## Table of density, formation energy, maximum zone-centre phonon frequency without LO shift and volume per atom for crystals that contain germanium

The values below are calculated, not measured. They give the density, formation energy, maximum zone-centre phonon frequency without LO shift and volume per atom of 8 crystals that contain germanium, from LDA runs in VASP. Volumes from LDA are usually slightly too small. The densities are then slightly too high.

```
crystal,density (g/cm³),formation energy (eV/atom),"max. phonon at Γ, no LO shift (cm⁻¹)",volume per atom (Å³)
HfGeO4 (I-4m2),7.3,-2.9131,761,12.0
ZrTiGe2O6 (I4mm),5.0,-2.5518,856,12.7
GeO2 (P3_121),4.5,-1.8599,914,12.9
LiPd2Ge (Heusler),9.2,-0.6478,411,13.1
AlAgGe (half-Heusler),6.2,0.1028,230,18.7
Si9Ge (R3m),2.7,0.0054,506,20.0
SiGe (Pmma),4.0,0.0148,484,21.1
GeBiSbTe4 (I-4m2),7.0,-0.0108,115,31.2
```

AlAgGe has the highest formation energy in the table, 0.1028 eV/atom. HfGeO4 has the lowest, −2.9131 eV/atom. In most cases, a crystal with a larger volume per atom also has a higher formation energy. This is a tendency, not a law. AlAgGe and GeBiSbTe4 are a counterexample. With 31.2 Å³ against 18.7 Å³, GeBiSbTe4 has the larger volume per atom. But its formation energy is lower: −0.0108 eV/atom, against 0.1028 eV/atom for AlAgGe.